**Table of volume per atom, density of states near the Fermi level and density for crystals of space group Cm**

For 12 crystals of space group Cm, volume per atom, density of states near the Fermi level and density were calculated with PBE in CP2K 2026.2 and are tabulated below.

```
crystal      volume per atom (Å³)  DOS within 0.2 eV of the Fermi level (states/eV per atom)  density (g/cm³)
Ti2NiMo3                    15.33                                                        1.1              8.0
Ta3NbCN3                    13.30                                                        0.3             10.8
Ta5WN3                      13.16                                                        0.5             15.8
TiTa5N3                     13.16                                                        0.3             13.9
AlBAs2                      18.69                                                        0.1              4.2
ZrHf2TiN4                   11.26                                                        0.4             10.2
SiGePb                      28.37                                                        0.1              6.0
Ge7Sn                       25.72                                                        0.0              5.1
Al4Rh3                      15.22                                                        0.4              6.5
W2MoSi3Ge3                  14.59                                                        0.2              9.7
Al4Ni3                      13.27                                                        0.4              5.1
Al3In2Sb2N3                 19.23                                                        0.3              5.1
```

Crystals whose volume per atom is larger tend to have a lower density. Compared with Al4Ni3, Ti2NiMo3 has a larger volume per atom (15.33 Å³, 13.27 Å³) and still a higher density (8.0 g/cm³, 5.1 g/cm³). Ti2NiMo3 has the larger volume per atom, yet it is denser than Al4Ni3. This is because its atoms are heavier on average (73.71 u against 40.57 u). The highest density belongs to Ta5WN3 (15.8 g/cm³), the lowest to AlBAs2 (4.2 g/cm³). Some of these crystals exist only on paper, and calculations of this kind do not show which can be made.